Results for crystals that contain selenium: minimum optical phonon frequency and maximum zone-centre phonon frequency without LO shift

We start with 12 crystals that contain selenium. Their minimum optical phonon frequency and maximum zone-centre phonon frequency without LO shift were calculated with MACE-MPA-0 in MACE, and the table shows the results. The mean atomic mass was not obtained from the calculations but simply worked out from each formula.

```
crystal      structure  min. optical phonon at Γ (cm⁻¹)  mean atomic mass (u)  max. phonon at Γ, no LO shift (cm⁻¹)
Mg3Cu5SeS7        P3m1                             20.5                  43.4                                   347
Mg3TeSeS          Imm2                             57.6                  51.9                                   313
Mg2Mn3AlSe8       R-3m                             64.8                  62.3                                   300
Mg2ZnCdSe4        R-3m                             40.5                  67.8                                   281
Zr3TiSe8         I-42m                             12.4                  79.4                                   239
Cd4TeSeS2        I-4m2                            -35.6                  90.0                                   233
Cd3TeSeS          Imm2                             35.0                  96.0                                   229
Ga4InAuSe8       F-43m                             29.9                  87.3                                   215
ZnCdTeSe           R3m                             40.1                  96.1                                   186
Ge2SnTe2Se        Imm2                            -88.6                  99.7                                   172
Zn2Pb2Te3Se       Pmmm                            -90.0                 125.9                                   145
HgSn3Se4          R-3m                             30.6                 109.1                                   143
```

If you sort the table by mean atomic mass, you will find that a higher mean atomic mass generally means a lower maximum zone-centre phonon frequency without LO shift. Cd4TeSeS2 and Ga4InAuSe8 are an example that does not fit. Although the mean atomic mass of Cd4TeSeS2 is higher (90.0 u, versus 87.3 u for Ga4InAuSe8), its maximum zone-centre phonon frequency without LO shift is higher (233 cm⁻¹, versus 215 cm⁻¹). Averaged over the 4 crystals that contain magnesium, the maximum zone-centre phonon frequency without LO shift is 310 cm⁻¹. For the remaining crystals the average is 195 cm⁻¹. The maximum zone-centre phonon frequency without LO shift ranges from 143 cm⁻¹ for HgSn3Se4 up to 347 cm⁻¹ for Mg3Cu5SeS7.

In the table of phonon frequencies, a negative entry is how an imaginary frequency is usually written. An imaginary frequency means that the structure is not stable in this form.